# Volume per atom, density and formation energy in crystals of space group P-6, computed values

Calculated values only: volume per atom, density and formation energy of 10 crystals of space group P-6, obtained with VASP 6.6.1 at the PBEsol level. Mean atomic mass follows from the chemical formula alone and is given for comparison.

| crystal | volume per atom (Å³) | mean atomic mass (u) | density (g/cm³) | formation energy (eV/atom) |
|---|---|---|---|---|
| HfTi5O6 | 10.496 | 43 | 6.8 | -2.737 |
| Zr3Si3P8 | 18.720 | 43 | 3.8 | -0.236 |
| V3Ga3P8 | 19.602 | 44 | 3.7 | -0.009 |
| Na2Sr2CS | 21.500 | 44 | 3.4 | -0.244 |
| V3Al3As8 | 24.015 | 60 | 4.1 | 0.092 |
| Ti2Ru2AsP | 14.106 | 67 | 7.9 | -0.894 |
| TaNbN2 | 11.248 | 75 | 11.1 | -1.368 |
| Zr2Ru2AsP | 15.532 | 82 | 8.7 | -1.037 |
| Hf2Ru2AsP | 15.232 | 111 | 12.1 | -0.977 |
| Pd3Pt3SiGe2 | 14.823 | 120 | 13.4 | -0.594 |

- The volume per atom ranges from 10.496 Å³ for HfTi5O6 to 24.015 Å³ for V3Al3As8.
- Sorting by volume per atom puts the crystals roughly, but not strictly, in order of rising formation energy.
- Not every pair fits. Zr2Ru2AsP has 15.532 Å³ for the volume per atom and Ti2Ru2AsP has 14.106 Å³, but the formation energy of Zr2Ru2AsP (-1.037 eV/atom) is lower than that of Ti2Ru2AsP (-0.894 eV/atom).
- Down one group of the periodic table the volume per atom changes direction along the way: Ti2Ru2AsP 14.106 Å³, Zr2Ru2AsP 15.532 Å³, Hf2Ru2AsP 15.232 Å³.